# Computed values of maximum atomic spin moments for crystals that contain iron

In the following table I have gathered the maximum atomic spin moments of 9 crystals that contain iron, which were obtained from r2SCAN calculations carried out in VASP. Before these calculations, the structures of the crystals had been relaxed with a different method, PBE+U. The column for mean atomic mass follows from the formula alone and is therefore not a calculated result.

```
crystal              mean atomic mass (u)  max. spin moment of an atom (μB)
Li2Mn3FeO8 (R-3m)                   25.90                              4.14
Li3MnFe3O8 (R-3m)                   24.75                              4.11
FeCo5O8 (R-3m)                      34.18                              4.06
SrCa2Fe6O12 (P-6)                   33.09                              4.06
Mn2Fe2PbO8 (P2_1/c)                 42.83                              4.00
ZnFeCuF6 (P4_2nm)                   33.20                              3.94
GaTl2FeF7 (Imma)                    60.66                              3.69
Ba7FePt2O12 (R32)                   72.70                              3.62
KLuFe6O8 (R-3)                      42.32                              3.62
```

In most cases, the crystals with a larger maximum atomic spin moment are the ones whose mean atomic mass is lower, so the two properties tend to change in opposite directions. GaTl2FeF7 does not follow this trend, however: its maximum atomic spin moment is larger than that of KLuFe6O8 (3.69 μB against 3.62 μB), yet its mean atomic mass, 60.66 u, is higher than the 42.32 u of KLuFe6O8. Taking only the 3 crystals that contain manganese, the mean maximum atomic spin moment is 4.08 μB, while for the remaining crystals it is 3.83 μB.